Distance to the site's neighbours, change in volume per atom and maximum gap near the Fermi level across a set of oxygen-doped crystals that contain nitrogen

The table summarizes PBE results from the unnamed code for the distance to the site's neighbours, change in volume per atom and maximum gap near the Fermi level of 14 oxygen-doped crystals that contain nitrogen.

```
crystal,crystal structure,defect,mean distance to neighbours (Å),change in volume (%),max. gap near the Fermi level (eV)
AlN,wurtzite,"O-doped, cell of 48 atoms",1.9708,0.86,3.727
ZnAl6SiN8,Pm,"O-doped, cell of 32 atoms",2.0044,1.16,3.174
Al5GaN6,Cm,"O-doped, cell of 36 atoms",1.9989,1.03,2.898
NaGe2N3,Cmc2_1,"O-doped, cell of 36 atoms",1.8953,1.73,1.933
Sc4In3N7,C2/m,"O-doped, cell of 28 atoms",2.3537,0.13,1.454
AlGa4InN6,Cm,"O-doped, cell of 36 atoms",2.0560,0.94,1.307
HfGe5N8,Pm,"O-doped, cell of 28 atoms",1.9616,1.50,1.030
Y2ScInN4,I-4m2,"O-doped, cell of 32 atoms",2.4372,-0.07,0.910
YSc4InN6,C2,"O-doped, cell of 36 atoms",2.3632,-0.18,0.836
TiPN3,Amm2,"O-doped, cell of 30 atoms",1.5919,0.36,0.634
Sc3GaN4,R-3m,"O-doped, cell of 32 atoms",2.2709,-0.04,0.607
Sr6GaN5,P6_3/mcm,"O-doped, cell of 24 atoms",1.9687,0.15,0.541
Sr6AlGaN6,P-6,"O-doped, cell of 28 atoms",1.9597,0.48,0.366
LaY4N5,R-3m,"O-doped, cell of 30 atoms",2.5133,-0.47,0.298
```

At one end of the range sits O-doped LaY4N5, with a distance to the site's neighbours of 2.5133 Å. At the other end is O-doped TiPN3, with 1.5919 Å. Looking down the table, the crystals with a larger change in volume per atom mostly show a smaller distance to the site's neighbours. O-doped ZnAl6SiN8 does not fit this tendency: its change in volume per atom is larger than that of O-doped TiPN3 (1.16 % against 0.36 %), yet its distance to the site's neighbours is larger (2.0044 Å against 1.5919 Å). O-doped AlGa4InN6 and O-doped Sr6GaN5 also go against the tendency. With 0.94 %, O-doped AlGa4InN6 has the larger change in volume per atom of the two (O-doped Sr6GaN5: 0.15 %), but its distance to the site's neighbours of 2.0560 Å is larger than the 1.9687 Å found for O-doped Sr6GaN5. Of the crystals in the table, 3 contain yttrium. Their mean distance to the site's neighbours is 2.4379 Å, against 2.0029 Å for the others.